**Table of Young's modulus, mean nearest-neighbour distance and longitudinal speed of sound for crystals that contain vanadium**

Below are the Young's modulus, mean nearest-neighbour distance and longitudinal speed of sound of 11 crystals that contain vanadium. They were calculated, not measured. The method was CHGNet 0.3.0, and the program was the chgnet package. Mean atomic masses come from the formulas alone. No calculation was needed for them.

| crystal | structure | Young's modulus (GPa) | mean atomic mass (u) | mean nearest-neighbour distance (Å) | longitudinal speed of sound (km/s) |
|---|---|---|---|---|---|
| VRu | CsCl type | 58.1 | 76 | 2.609 | 4.806 |
| HfVO4 | Pmn2_1 | 83.1 | 49 | 1.937 | 5.373 |
| TaNbVMoO8 | Cmm2 | 123.3 | 46 | 1.978 | 5.713 |
| K2La2V3O10 | I4/mmm | 73.4 | 39 | 2.067 | 4.671 |
| Sr2VGaO6 | Fm-3m | 163.4 | 39 | 2.086 | 6.363 |
| TaV3O8 | C2/m | 158.2 | 38 | 1.956 | 6.856 |
| HfV3O8 | P2/m | 172.3 | 38 | 1.916 | 6.949 |
| HfV3O8 | C2/m | 178.4 | 38 | 1.921 | 7.192 |
| TaV3O10 | P1 | 90.6 | 35 | 1.771 | 4.656 |
| Ca2ScVO6 | P2_1/c | 152.6 | 27 | 2.011 | 7.534 |
| TiVO4 | Pmmm | 150.6 | 27 | 1.963 | 7.762 |

- The highest Young's modulus in the table belongs to HfV3O8 (C2/m), with 178.4 GPa. The lowest belongs to VRu, with 58.1 GPa.
- Where the Young's modulus is higher, the longitudinal speed of sound is mostly higher too.
- An exception appears with Sr2VGaO6 and TiVO4. With 163.4 GPa, Sr2VGaO6 has the higher Young's modulus, while TiVO4 has 150.6 GPa. The longitudinal speed of sound of Sr2VGaO6, 6.363 km/s, is lower than the 7.762 km/s of TiVO4.